The maximum gap near the Fermi level and maximum atomic spin moment of 8 point defects in crystals that contain nitrogen are listed in the table below. All values were calculated with PBE0 in VASP 6.6.1. Prior to these calculations, the structures were relaxed with PBE.

| crystal | crystal structure | defect | max. gap near the Fermi level (eV) | max. spin moment of an atom (μB) |
|---|---|---|---|---|
| AlIn2N3 | Cmc2_1 | Al vacancy, cell of 23 atoms | 1.8 | 0.558 |
| AlBN2 | R3m | B vacancy, cell of 27 atoms | 2.1 | 0.425 |
| Si3Ge3N8 | C2 | Al-doped, cell of 28 atoms | 3.8 | 0.087 |
| Al4GaN5 | C2/m | N interstitial, cell of 31 atoms | 2.9 | 0.247 |
| AlN | wurtzite | C-doped, cell of 36 atoms | 3.3 | 0.316 |
| Si3N4 | I-43d | N vacancy, cell of 27 atoms | 2.4 | 0.097 |
| GaAlN2 | R-3m | 12.5% C | 1.9 | 0.291 |
| Li16Nb2N8O | R-3 | Li vacancy (next to 6 Li, 3 N and 1 O), cell of 26 atoms | 3.9 | 0.223 |

Crystals with a larger maximum atomic spin moment tend to have a smaller maximum gap near the Fermi level. An exception to this tendency is provided by C-doped AlN and the N vacancy in Si3N4: C-doped AlN has the larger maximum atomic spin moment of the two (0.316 μB against 0.097 μB), yet its maximum gap near the Fermi level (3.3 eV) is larger than that of the N vacancy in Si3N4 (2.4 eV). A mean maximum atomic spin moment of 0.367 μB is obtained for the 5 crystals that contain aluminium, and one of 0.136 μB for the rest.